These are calculated values, not measured ones: volumes per atom for 9 crystals of space group I-4m2, computed with r2SCAN using VASP 6.6.1. The calculations do not produce the mean atomic mass. It is taken from the formula.

```
crystal   mean atomic mass (u)  volume per atom (Å³)
MnS                         43                 21.29
HfSiO4                      45                 11.16
ZrH                         46                 13.44
ZnSe                        72                 22.76
GaAs                        72                 22.59
InAs                        95                 28.52
GeSb2Te4                   118                 31.84
InSb                       118                 27.59
HgTe                       164                 28.07
```

There is a tendency for the volume per atom to be larger where the mean atomic mass is higher. InSb and InAs go against this: the mean atomic mass of InSb is higher (118 u against 95 u), yet its volume per atom is smaller (27.59 Å³ against 28.52 Å³).